**Computed band gap and ionisation energy of selected films with (100) faces**

For 18 films with (100) faces, the band gap and ionisation energy were calculated in VASP with HSE06. The results are tabulated here. Structures: relaxed with PBEsol before these calculations.

```
crystal,crystal structure,film,band gap (eV),ionisation energy (eV)
In2CuPS2(100),I-4m2,8.0 Å,0.8,5.2
Al3As2P(100),I-4m2,6.0 Å,0.9,5.9
Pb3TeSeS(100),I4mm,6.5 Å,0.9,4.8
ZrHfSe4(100),I-4m2,7.9 Å,1.1,5.9
Ga5Sb3AsP(100),–,"8 Å, P at the surface",1.4,5.2
Si3Ge2(100),C2/m,"9.8 Å, H-capped",1.6,4.9
Ga2InSb3(100),Imm2,4.4 Å,1.7,5.2
ZnHgSe2(100),–,"11 Å, Se at the surface",1.7,6.0
In5As2P3(100),I-4m2,8.4 Å,1.8,5.5
Al5As4P(100),I-4m2,8.0 Å,1.8,5.9
AlGa2Sb3(100),Imm2,4.3 Å,1.8,5.3
GeSnO4(100),Cmmm,6.5 Å,2.7,9.4
SnO2(100),rutile,9.5 Å,3.0,9.2
NaNO2(100),Imm2,8.9 Å,4.2,6.7
MgH2(100),rutile,20.1 Å,4.3,6.8
GaPO4(100),I-4,9.9 Å,5.1,9.8
HfTiO4(100),C2,4.8 Å,5.6,9.1
ZrTiO4(100),Pmn2_1,5.8 Å,5.7,8.6
```

In most cases, the ionisation energy is higher where the band gap is larger. Ga2InSb3(100) runs against this: its band gap is larger than that of Al3As2P(100) (1.7 eV against 0.9 eV), yet its ionisation energy is lower (5.2 eV against 5.9 eV). The mean band gap is 4.4 eV among the 6 crystals that contain oxygen and 1.6 eV among the others. For ZrTiO4(100) the band gap is 5.7 eV, the largest band gap listed. For In2CuPS2(100) it is 0.8 eV, the smallest band gap listed.